## Table: lattice parameter b and transverse speed of sound for crystals of space group Pm

In this table you will find 8 crystals of space group Pm. I computed their lattice parameter b and transverse speed of sound with LDA, running VASP.

<table>
<tr><th>crystal</th><th>b (Å)</th><th>transverse speed of sound (km/s)</th></tr>
<tr><td>AlGaIn2N4</td><td>3.290</td><td>3.6</td></tr>
<tr><td>PdPt3Si4</td><td>3.571</td><td>2.6</td></tr>
<tr><td>TaSbO5</td><td>3.813</td><td>3.2</td></tr>
<tr><td>Si5GeSn2</td><td>4.026</td><td>3.2</td></tr>
<tr><td>AlGaIn2SbAs3</td><td>4.177</td><td>2.4</td></tr>
<tr><td>Al2In2SbAs3</td><td>4.187</td><td>2.5</td></tr>
<tr><td>Cd4TeSe2S</td><td>4.290</td><td>1.7</td></tr>
<tr><td>Ba4I5Cl3</td><td>4.955</td><td>1.6</td></tr>
</table>

As a rough rule, the higher the transverse speed of sound, the smaller the lattice parameter b, with some exceptions. I would point to Si5GeSn2 and PdPt3Si4 as a case that goes against this. Although Si5GeSn2 has the higher transverse speed of sound (3.2 km/s, compared with 2.6 km/s), its lattice parameter b (4.026 Å) is larger than that of PdPt3Si4 (3.571 Å). I find the highest transverse speed of sound for AlGaIn2N4, at 3.6 km/s, and the lowest for Ba4I5Cl3, at 1.6 km/s.